**Density and volume per atom for a set of elemental crystals**

The density and volume per atom of 10 elemental crystals were calculated with PBE0 in VASP 6.6.1, and the results are collected in the following table.

| crystal | density (g/cm³) | volume per atom (Å³) |
|---|---|---|
| B (Pm-3m) | 2.74 | 6.6 |
| Cu (hcp) | 8.71 | 12.1 |
| Mg (hcp) | 1.79 | 22.6 |
| Sr (fcc) | 2.53 | 57.4 |
| Ag (fcc) | 9.94 | 18.0 |
| Hf (hcp) | 13.38 | 22.2 |
| Au (fcc) | 18.45 | 17.7 |
| B (P4/mmm) | 2.08 | 8.6 |
| Al (bcc) | 2.68 | 16.7 |
| Sb (P-1) | 7.74 | 26.1 |

With 57.4 Å³, Sr has the largest volume per atom of all entries, whereas the volume per atom of B (Pm-3m), 6.6 Å³, is the smallest. A comparison of the volume per atom and density columns reveals no consistent trend. Density follows directly from two quantities: the mean atomic mass and the volume per atom. Their ratio, in u/Å³, is converted to g/cm³ by the factor 1.6605.